Values of band gap, electron affinity and ionisation energy are given for 11 films with (100) faces that contain nitrogen. All were obtained from PBEsol calculations performed with GPAW 26.7.0.

| crystal | crystal structure | film | band gap (eV) | electron affinity (eV) | ionisation energy (eV) |
|---|---|---|---|---|---|
| SiGeN2O(100) | P2_1 | 14.4 Å | 2.9 | 3.90 | 6.846 |
| Si2CN4(100) | Aea2 | 11.0 Å | 3.7 | 2.89 | 6.616 |
| Al2B3N5(100) | C2 | 6.3 Å | 3.3 | 2.51 | 5.764 |
| NaNO2(100) | Imm2 | 3.5 Å | 2.8 | 2.91 | 5.750 |
| AlB2N3(100) | I-4m2 | 8.1 Å | 1.5 | 3.94 | 5.396 |
| AlBN2(100) | Pmn2_1 | 4.2 Å | 2.2 | 3.06 | 5.284 |
| In3As2N(100) | Imm2 | 6.0 Å | 0.6 | 4.39 | 5.030 |
| Al4N3F3(100) | C2 | 12.2 Å | 1.6 | 3.20 | 4.808 |
| Sc3AlN4(100) | I4/mmm | 4.4 Å | 0.8 | 2.69 | 3.523 |
| LuYSc3N5(100) | – | 10 Å, Lu at the surface | 0.2 | 3.15 | 3.400 |
| Y2Sc3N5(100) | – | 10 Å, Y at the surface | 0.3 | 2.81 | 3.104 |

Crystals with a higher ionisation energy generally have a larger band gap as well. SiGeN2O(100) and Si2CN4(100) are one exception. SiGeN2O(100) has the higher ionisation energy of the two, 6.846 eV compared with 6.616 eV, while its band gap, 2.9 eV, is smaller than that of Si2CN4(100), 3.7 eV. The 3 crystals that contain scandium have a mean band gap of 0.4 eV, the others a mean of 2.3 eV.